Maximum shift of a host atom and defect formation energy in point defects in crystals that contain boron

This entry lists 9 point defects in crystals that contain boron together with their maximum shift of a host atom and defect formation energy, which I obtained from SevenNet-l3i5 calculations in SevenNet 0.13.0.

| crystal | crystal structure | defect | max. shift of a host atom (Å) | defect formation energy (eV) |
|---|---|---|---|---|
| BPO4 | I-4 | B vacancy, cell of 29 atoms | 0.316 | 11.139 |
| NaMgBO3 | C2/c | O vacancy (5-fold site), cell of 35 atoms | 0.158 | 6.210 |
| B6P | R-3m | B vacancy (next to 5 B and 1 P), cell of 27 atoms | 0.113 | 2.773 |
| W2B | I4/mcm | W vacancy, cell of 23 atoms | 0.097 | 1.829 |
| Re7B3 | P6_3mc | Re vacancy (site 1 of 3), cell of 39 atoms | 0.095 | 2.124 |
| YNi2B2C | I4/mmm | Y vacancy, cell of 29 atoms | 0.073 | 4.322 |
| MgTiB2O6 | R-3 | Ti-on-Mg antisite, cell of 40 atoms | 0.056 | 0.683 |
| AlB5Sb6 | P3m1 | B vacancy (site 5 of 5), cell of 47 atoms | 0.046 | 0.583 |
| Cr3MoB4 | Amm2 | Cr vacancy (site 1 of 2), cell of 23 atoms | 0.045 | 2.067 |

In this set the maximum shift of a host atom is smallest for the Cr vacancy in Cr3MoB4 (0.045 Å) and largest for the B vacancy in BPO4 (0.316 Å). There is a tendency for the maximum shift of a host atom to be larger in crystals whose defect formation energy is higher, but it does not hold for every pair.

Compare the Y vacancy in YNi2B2C with the W vacancy in W2B: the first has the higher defect formation energy (4.322 eV against 1.829 eV) and still the smaller maximum shift of a host atom (0.073 Å against 0.097 Å). The Cr vacancy in Cr3MoB4 and the Ti-on-Mg antisite in MgTiB2O6 are another exception: the Cr vacancy in Cr3MoB4 has the higher defect formation energy (2.067 eV against 0.683 eV), yet its maximum shift of a host atom is smaller (0.045 Å against 0.056 Å). The 3 crystals that contain oxygen have a mean maximum shift of a host atom of 0.177 Å, the others one of 0.078 Å. For the defect energies I assume neutral defects and atoms exchanged with the pure elements.